The shear modulus and elastic constant C44 of 15 crystals of space group P4/mmm follow. They were calculated with SIESTA 5.4.2, using PBEsol. The mean atomic mass is taken directly from the formula.

| crystal | mean atomic mass (u) | shear modulus (GPa) | C44 (GPa) |
|---|---|---|---|
| NiCu6Pt | 79.38 | 65 | 108.90 |
| Ba3ZrHf2O9 | 66.95 | 106 | 94.03 |
| SrSn2PbO6 | 62.82 | 90 | 78.56 |
| ZrHfPb2O6 | 78.01 | 89 | 72.07 |
| SrCaSn2O6 | 46.11 | 83 | 60.87 |
| Zn2SeS | 60.45 | 53 | 48.69 |
| MgZnSe2 | 61.91 | 44 | 39.12 |
| ZnCdSn2O4 | 59.90 | 42 | 36.93 |
| TaSF2 | 62.75 | 49 | 28.44 |
| Sn2SeS | 87.11 | 32 | 18.57 |
| BaSrPCl | 72.84 | 23 | 12.85 |
| BaSrAsCl | 83.83 | 21 | 11.73 |
| BaSrSbCl | 95.54 | 18 | 9.18 |
| BaSrBiCl | 117.34 | 17 | 8.38 |
| RbAg3IBrCl2 | 85.85 | 9 | 2.34 |

The shear modulus and the elastic constant C44 tend to rise together. A higher shear modulus usually comes with a higher elastic constant C44. Compare SrSn2PbO6 and NiCu6Pt. The shear modulus of SrSn2PbO6 is higher: 90 GPa against 65 GPa. But its elastic constant C44 is lower: 78.56 GPa against 108.90 GPa. The elastic constant C44 is highest for NiCu6Pt, 108.90 GPa, and lowest for RbAg3IBrCl2, 2.34 GPa. The elastic constant C44 decreases step by step in BaSrPCl 12.85 GPa, BaSrAsCl 11.73 GPa, BaSrSbCl 9.18 GPa, BaSrBiCl 8.38 GPa. Only one element changes, down the group. Not every crystal here has been made. Calculations of this kind cannot tell which ones can be.